Films with (100) faces: work function, mean nearest-neighbour distance and density of states near the Fermi level

Work function, mean nearest-neighbour distance and density of states near the Fermi level were calculated for 11 films with (100) faces with r2SCAN in VASP 6.6.1 and are collected below.

```
crystal	crystal structure	film	work function (eV)	mean nearest-neighbour distance (Å)	DOS within 0.2 eV of the Fermi level (states/eV per atom)
La2Sb(100)	I4/mmm	6.9 Å	2.742	3.30	1.4
RhW(100)	Pmma	6.6 Å	4.973	2.65	0.9
TlAuSe2(100)	I-4m2	9.2 Å	4.723	2.65	0.4
Cu3Ge(100)	Pmmn	10.4 Å	4.806	2.57	0.3
Sc2AlSi2(100)	P4/mbm	19.6 Å	3.562	2.55	0.4
Cu5Pt(100)	C2/m	10.5 Å	4.516	2.49	0.4
Al4CuRu(100)	I422	11.9 Å	4.266	2.48	0.4
AlNi(100)	C2/m	10.7 Å	4.536	2.42	0.6
Ti3MoN2(100)	Imm2	4.1 Å	3.451	2.04	0.8
RuO2(100)	rutile	6.7 Å	5.785	1.91	0.6
CaN2(100)	I4/mmm	3.5 Å	2.831	1.62	0.5
```

Range of work function: from 2.742 eV for La2Sb(100) to 5.785 eV for RuO2(100). In this set, work function does not follow density of states near the Fermi level in any clear way.